All 15 zinc vacancies in crystals that contain sulfur in the table were calculated in the unnamed plane-wave code with r2SCAN, and the defect formation energy, maximum shift of a host atom and outward shift of the neighbours given are the resulting values.

```
crystal,crystal structure,defect,defect formation energy (eV),max. shift of a host atom (Å),mean outward shift of neighbours (Å)
Mg2Zn3S5,R3m,"Zn vacancy (site 2 of 3), cell of 29 atoms",4.844,0.1,0.06
ZnCd3S4,P-43m,"Zn vacancy, cell of 31 atoms",4.822,0.0,0.01
ZnCd2S3,Imm2,"Zn vacancy, cell of 29 atoms",4.745,0.1,0.01
ZnS,zinc blende,"Zn vacancy, cell of 31 atoms",4.619,0.1,-0.04
MgZnSeS,P3m1,"Zn vacancy (next to 3 S and 1 Se), cell of 47 atoms",4.584,0.3,0.01
Zn5Cd2Se2S5,R3m,"Zn vacancy (site 1 of 5), cell of 41 atoms",4.467,0.2,0.02
Zn2SeS,R3m,"Zn vacancy (next to 1 S and 3 Se), cell of 27 atoms",3.838,0.2,-0.13
Zn3Cd2Se4S,R3m,"Zn vacancy (site 1 of 3), cell of 29 atoms",3.751,0.3,-0.07
ZnCuS2,P-4m2,"Zn vacancy, cell of 31 atoms",3.632,0.1,-0.06
Zn3Cd2Te2S3,R3m,"Zn vacancy (site 2 of 3), cell of 29 atoms",3.497,0.3,0.15
Zn3TeSeS,P3m1,"Zn vacancy (next to 1 S and 3 Se), cell of 35 atoms",3.331,0.2,-0.05
ZnHg3Se2S2,Pmm2,"Zn vacancy, cell of 31 atoms",3.258,0.2,-0.06
Zn5Te2S3,C2,"Zn vacancy (site 3 of 3), cell of 39 atoms",2.784,0.6,-0.23
Zn5TeSe3S,Imm2,"Zn vacancy (site 2 of 5), cell of 29 atoms",2.499,0.6,-0.23
Zn5Te3S2,R3m,"Zn vacancy (site 2 of 5), cell of 29 atoms",2.165,0.2,-0.21
```

The Zn vacancy in Mg2Zn3S5 has the highest defect formation energy in the table, at 4.844 eV, while the Zn vacancy in Zn5Te3S2 has the lowest defect formation energy, at 2.165 eV. A larger outward shift of the neighbours tends to go with a higher defect formation energy, although not in every case. Comparing the Zn vacancy in Zn3Cd2Te2S3 and the Zn vacancy in ZnS shows an exception. The outward shift of the neighbours is larger for the Zn vacancy in Zn3Cd2Te2S3 (0.15 Å) than for the Zn vacancy in ZnS (-0.04 Å). The defect formation energy, however, is lower for the Zn vacancy in Zn3Cd2Te2S3 (3.497 eV) than for the Zn vacancy in ZnS (4.619 eV). Taking only the 5 crystals that contain tellurium, the mean defect formation energy is 2.855 eV. For the others it is 4.256 eV.

All defects are taken as neutral, with energies referred to the pure elements for any atoms added or removed.